**Table of mean nearest-neighbour distance and surface energy for films with (010) faces that contain platinum**

Below are PET-OMat-S values of mean nearest-neighbour distance and surface energy for 15 films with (010) faces that contain platinum, all calculated with UPET 0.3.1.

```
crystal	crystal structure	film	mean nearest-neighbour distance (Å)	surface energy (J/m²)
NiPtW(010)	Imm2	5.6 Å	2.60	2.89
VPt2(010)	Immm	5.7 Å	2.66	2.53
Fe2Co2NiPt(010)	Amm2	7.3 Å	2.49	2.32
FeCo2Pt(010)	C2/m	3.9 Å	2.42	2.22
CoPtSi2(010)	Pmc2_1	17.7 Å	2.30	1.96
CoCu5Pt(010)	Cm	3.9 Å	2.44	1.78
PdPtSi(010)	Amm2	3.7 Å	2.35	1.66
Zr2NiPt(010)	Amm2	8.4 Å	2.66	1.64
CoPtSiGe(010)	Pmc2_1	12.1 Å	2.33	1.60
Al3Ni2Pt(010)	Cmmm	6.2 Å	2.53	1.53
TiPtSi2(010)	Pmc2_1	13.3 Å	2.48	1.52
NiPtGe2(010)	Pmc2_1	12.1 Å	2.42	1.45
PtRhO4(010)	Cmmm	12.8 Å	1.98	0.98
LaPt2SiGe(010)	Pmm2	6.5 Å	2.59	0.97
CuPtSn2(010)	Pnnm	3.5 Å	2.63	0.80
```

Knowing the surface energy of a crystal here says little about its mean nearest-neighbour distance.